## Computed minimum optical phonon frequency and mean nearest-neighbour distance of crystals that contain titanium

For 17 crystals that contain titanium we compute the minimum optical phonon frequency and mean nearest-neighbour distance with PBE in the unnamed plane-wave code. The table gives the values.

| crystal | structure | min. optical phonon at Γ (cm⁻¹) | mean nearest-neighbour distance (Å) |
|---|---|---|---|
| TiO2 | C222_1 | 15 | 1.817 |
| TiNbV2O8 | C2/m | -150 | 1.962 |
| Zr2TiSnO8 | I-42m | 83 | 1.989 |
| TiC | P6_3mc | -58 | 2.038 |
| NaLaTi2O6 | P4/mmm | -77 | 2.097 |
| LiLaZrTiO6 | P2/m | -260 | 2.097 |
| Ti2HgC2 | P4mm | 36 | 2.108 |
| Ti6CN5 | Cmmm | 223 | 2.120 |
| TiWN2 | R-3m | 119 | 2.131 |
| TiRuPb2O6 | P4/mmm | -86 | 2.135 |
| TiNb3C2N2 | P-6m2 | 107 | 2.187 |
| Ti2NiIrGe2 | Pmn2_1 | 66 | 2.502 |
| ZrTiSi2 | Pmn2_1 | 155 | 2.545 |
| TiPtSi | half-Heusler | 247 | 2.555 |
| TiCo2Hg | Heusler | 183 | 2.624 |
| Li2TiAl | Heusler | 231 | 2.683 |
| TiZn3 | Cu3Au type | 136 | 2.773 |

Crystals with a larger mean nearest-neighbour distance mostly have a higher minimum optical phonon frequency as well. A case that does not fit is the comparison of TiRuPb2O6 (mean nearest-neighbour distance 2.135 Å, minimum optical phonon frequency -86 cm⁻¹) with Zr2TiSnO8 (mean nearest-neighbour distance 1.989 Å, minimum optical phonon frequency 83 cm⁻¹), where the larger mean nearest-neighbour distance is accompanied by a lower minimum optical phonon frequency. Close values of the mean nearest-neighbour distance (2.120 Å for Ti6CN5, 2.135 Å for TiRuPb2O6) do not bring close values of the minimum optical phonon frequency, which are 223 cm⁻¹ and -86 cm⁻¹. The table reports phonon frequencies, and negative values in it denote imaginary frequencies. These indicate that the crystal is not stable in the structure we compute.